Table of density, lattice parameter a and effective hole mass for crystals with the half-Heusler structure

Please find below the density, lattice parameter a and effective hole mass of 7 crystals with the half-Heusler structure, which I calculated with LDA in ABINIT 10.8.3. The mean atomic mass in the table is not a result of the calculations. It follows directly from the formula.

```
crystal  density (g/cm³)  a (Å)  mean atomic mass (u)  hole mass (mₑ)
ZrCoBi              10.6   6.09                 119.7           1.174
ZrCoAs               8.0   5.72                  75.0           1.183
TaRuAs              11.8   5.86                 119.0           0.609
ZrRuTe               8.9   6.21                 106.6           0.692
NbFeBi              11.2   5.97                 119.2           0.932
ZrCoSb               8.5   5.98                  90.6           1.213
ZrCoP                6.9   5.60                  60.4           1.205
```

Of the crystals in the table, ZrCoSb has the largest effective hole mass, at 1.213 mₑ, and TaRuAs has the smallest effective hole mass, at 0.609 mₑ. Crystals with a higher density tend, on the whole, to have a smaller effective hole mass. This does not hold for ZrCoBi and ZrRuTe. The density of ZrCoBi is higher, at 10.6 g/cm³ against 8.9 g/cm³, but its effective hole mass is larger, at 1.174 mₑ against 0.692 mₑ. Averaged over the 4 crystals that contain cobalt, the effective hole mass is 1.194 mₑ. For the remaining crystals it is 0.744 mₑ.

LDA usually gives volumes slightly smaller than measured, and so densities that are slightly too high.